Below are work function and density of states near the Fermi level for 12 single layers. All numbers come from LDA calculations run in Quantum ESPRESSO.

```
crystal    work function (eV)  DOS within 0.2 eV of the Fermi level (states/eV per atom)
TaTe2                   5.117                                                      1.011
TaSe2                   5.634                                                      0.798
ReTe2                   3.966                                                      0.793
NiClO                   6.058                                                      0.744
TiClO                   5.383                                                      0.469
Ta3VSe8                 5.057                                                      0.455
VPS4                    5.258                                                      0.407
TaWMoS6                 5.978                                                      0.345
TaNbPdTe6               4.772                                                      0.268
Ti2Se3S                 5.601                                                      0.257
Ta3MoSe8                5.008                                                      0.234
TaNbPdS6                5.780                                                      0.156
```

Between TaNbPdS6 (0.156 states/eV per atom) and TaTe2 (1.011 states/eV per atom) lies the whole spread of density of states near the Fermi level in this table. For these entries, density of states near the Fermi level and work function appear unrelated.